Calculated outward shift of the neighbours, defect formation energy and maximum shift of a host atom for point defects in crystals that contain germanium

This table gives calculated values of the outward shift of the neighbours, defect formation energy and maximum shift of a host atom for 13 point defects in crystals that contain germanium. All calculations were carried out with MACE-MPA-0 in MACE 0.3.16.

| crystal | crystal structure | defect | mean outward shift of neighbours (Å) | defect formation energy (eV) | max. shift of a host atom (Å) |
|---|---|---|---|---|---|
| Si5GeN8 | I-4 | Si vacancy (site 2 of 2), cell of 27 atoms | 0.2 | 9.439 | 0.779 |
| Si4Ge3C | P-43m | Ge vacancy, cell of 31 atoms | -0.5 | 1.287 | 0.606 |
| Zr2SiGeO8 | I-4 | Zr vacancy (site 2 of 2), cell of 23 atoms | 0.2 | 15.549 | 0.457 |
| Ga4GeO8 | C2/m | O vacancy (next to 1 Ga and 2 Ge), cell of 25 atoms | -0.1 | 4.475 | 0.340 |
| Ge4PbO9 | C2 | O vacancy (site 5 of 5), cell of 27 atoms | -0.3 | 4.006 | 0.277 |
| SiGe | wurtzite | Ge vacancy, cell of 35 atoms | -0.2 | 2.787 | 0.223 |
| Hf3GeO8 | P-4m2 | Ge-on-Hf antisite (site 1 of 2), cell of 24 atoms | -0.2 | 5.286 | 0.171 |
| NbNiGe2 | P4/nmm | Ge vacancy (4-fold site), cell of 31 atoms | -0.1 | 2.686 | 0.153 |
| NiGe2 | fluorite | Ge-on-Ni antisite, cell of 24 atoms | 0.1 | 2.294 | 0.146 |
| GeSb2Te4 | R-3m | Te vacancy (next to 3 Ge and 3 Te), cell of 27 atoms | 0.0 | 0.247 | 0.137 |
| Si3Ge3N8 | R3 | Ge-on-Si antisite, cell of 28 atoms | 0.1 | 2.260 | 0.101 |
| Si2GeN4 | I-42d | Si-on-Ge antisite, cell of 28 atoms | -0.1 | -2.302 | 0.090 |
| SiGe7 | R3m | Ge-on-Si antisite, cell of 32 atoms | 0.0 | -0.087 | 0.053 |

Of the crystals in the table, the Zr vacancy in Zr2SiGeO8 has the highest defect formation energy (15.549 eV) and the Si-on-Ge antisite in Si2GeN4 the lowest defect formation energy (-2.302 eV). The defect formation energy and the maximum shift of a host atom broadly move together. A crystal with a higher defect formation energy will usually have a larger maximum shift of a host atom, though not always.

Compare the Ge-on-Hf antisite in Hf3GeO8 with the Ge vacancy in Si4Ge3C: the Ge-on-Hf antisite in Hf3GeO8 has the higher defect formation energy (5.286 eV against 1.287 eV) but the smaller maximum shift of a host atom (0.171 Å against 0.606 Å). Of the crystals in the table, 4 contain oxygen. Their mean defect formation energy is 7.329 eV, whereas that of the rest is 2.068 eV. All defects are neutral, and their energies refer to atoms exchanged with the pure elements.